Each of the 14 crystals of space group Imm2 below appears with its longitudinal speed of sound, transverse speed of sound and density, computed with MACE-MPA-0+D3(BJ) in MACE.

| crystal | longitudinal speed of sound (km/s) | transverse speed of sound (km/s) | density (g/cm³) |
|---|---|---|---|
| TaNbSb2 | 5.1 | 2.75 | 10.307 |
| BeHg4Te5 | 2.9 | 1.38 | 7.478 |
| CdHg4Te5 | 2.8 | 1.30 | 7.303 |
| Ga2InN3 | 6.2 | 3.46 | 6.479 |
| SiGeSn2O8 | 7.3 | 3.87 | 6.119 |
| Zr3Ge3N8 | 6.5 | 3.27 | 5.907 |
| Si2SnCO8 | 6.3 | 2.77 | 4.207 |
| Al4GaAs5 | 5.8 | 2.97 | 4.022 |
| Ga2BP3 | 6.1 | 3.35 | 3.987 |
| Mg2ZnCd2S5 | 4.9 | 2.23 | 3.624 |
| Al3As2P | 6.6 | 3.39 | 3.318 |
| Al2B3PN4 | 10.6 | 5.94 | 3.308 |
| Mg6SiGeSn | 5.6 | 3.16 | 3.061 |
| Mg3Be2O5 | 8.2 | 4.40 | 2.948 |

There is a tendency for the longitudinal speed of sound to be higher where the transverse speed of sound is higher. One case against the tendency: Ga2InN3, with a higher transverse speed of sound than Zr3Ge3N8 (3.46 km/s against 3.27 km/s), has a longitudinal speed of sound of 6.2 km/s, which is lower than the 6.5 km/s of Zr3Ge3N8. Among these crystals, the highest transverse speed of sound belongs to Al2B3PN4, at 5.94 km/s, and the lowest to CdHg4Te5, at 1.30 km/s. Split by whether they contain phosphorus, the crystals give mean values of transverse speed of sound of 4.23 km/s for the 3 that do and 2.87 km/s for those that do not.